VASP 6.6.1 calculations at the r2SCAN level gave the ionisation energy, electron affinity and band gap of 13 films that contain hafnium shown in the table. The crystal structures had been relaxed with PBE before these calculations.

| crystal | crystal structure | film | ionisation energy (eV) | electron affinity (eV) | band gap (eV) |
|---|---|---|---|---|---|
| HfPtSe2S2(110) | Imm2 | 15.8 Å | 5.8 | 5.43 | 0.400 |
| HfSnO4(100) | P-42_1m | 9.7 Å | 8.2 | 5.35 | 2.869 |
| HfSiO4(110) | F-43m | 8.7 Å | 6.0 | 4.99 | 1.031 |
| HfVO4(110) | I4_1md | 4.7 Å | 5.2 | 4.85 | 0.301 |
| HfTa2O6(10-10) | P-3m1 | 6.3 Å | 5.0 | 4.80 | 0.193 |
| Hf2SeO3(100) | – | 10 Å, Se at the surface | 6.0 | 4.76 | 1.241 |
| HfGeTe4(110) | Cmc2_1 | 3.8 Å | 5.2 | 3.76 | 1.481 |
| HfTiO4(001) | P2/c | 10.2 Å | 6.3 | 3.73 | 2.608 |
| HfTiC2(10-10) | R-3m | 3.7 Å | 4.0 | 3.36 | 0.592 |
| CaHfTeO2(100) | I4mm | 3.8 Å | 4.5 | 2.51 | 2.015 |
| ZrHfO4(010) | Pmmn | 7.2 Å | 6.3 | 2.19 | 4.060 |
| HfO2(001) | I4_1/amd | 7.9 Å | 6.2 | 1.99 | 4.170 |
| MgHf2O5(001) | Cmcm | 10.5 Å | 5.7 | 1.54 | 4.151 |

HfPtSe2S2(110) has the largest electron affinity (5.43 eV) and MgHf2O5(001) the smallest (1.54 eV). For most crystals in the table, a larger electron affinity corresponds to a smaller band gap. This does not hold for HfSnO4(100) and HfTiC2(10-10): HfSnO4(100) has the larger electron affinity of the two, 5.35 eV compared with 3.36 eV, while its band gap of 2.869 eV is larger than the 0.592 eV of HfTiC2(10-10). Although HfPtSe2S2(110) and HfSnO4(100) are close in electron affinity, at 5.43 eV and 5.35 eV, their band gap values of 0.400 eV and 2.869 eV are clearly different.